## Calculated maximum zone-centre phonon frequency without LO shift and elastic constant C33 for crystals of space group I4/mmm

The 10 crystals of space group I4/mmm in the table below are compared by their maximum zone-centre phonon frequency without LO shift and elastic constant C33. Every entry is a calculated value, obtained with PET-OMat-S as implemented in UPET 0.3.1.

| crystal | max. phonon at Γ, no LO shift (cm⁻¹) | C33 (GPa) |
|---|---|---|
| LaCeB8C4 | 1327.73 | 583 |
| Ta2NbC3 | 599.89 | 615 |
| Fe2NiO3 | 458.60 | 191 |
| ZrGa2Fe2 | 271.73 | 191 |
| NbW8 | 246.83 | 472 |
| MnPt4 | 245.20 | 215 |
| Cu2Ir | 236.83 | 210 |
| TaRe2 | 194.34 | 453 |
| Ag3AuCl4 | 173.68 | 29 |
| K5Sr2Bi3 | 120.95 | 22 |

Among these crystals, LaCeB8C4 has the highest maximum zone-centre phonon frequency without LO shift, at 1327.73 cm⁻¹, and K5Sr2Bi3 the lowest, at 120.95 cm⁻¹. A higher elastic constant C33 usually goes along with a higher maximum zone-centre phonon frequency without LO shift, although the pattern is not strict. The tendency does not hold everywhere. For TaRe2, the elastic constant C33 is 453 GPa, above the 191 GPa of Fe2NiO3, but the maximum zone-centre phonon frequency without LO shift of TaRe2, 194.34 cm⁻¹, is lower than that of Fe2NiO3, 458.60 cm⁻¹.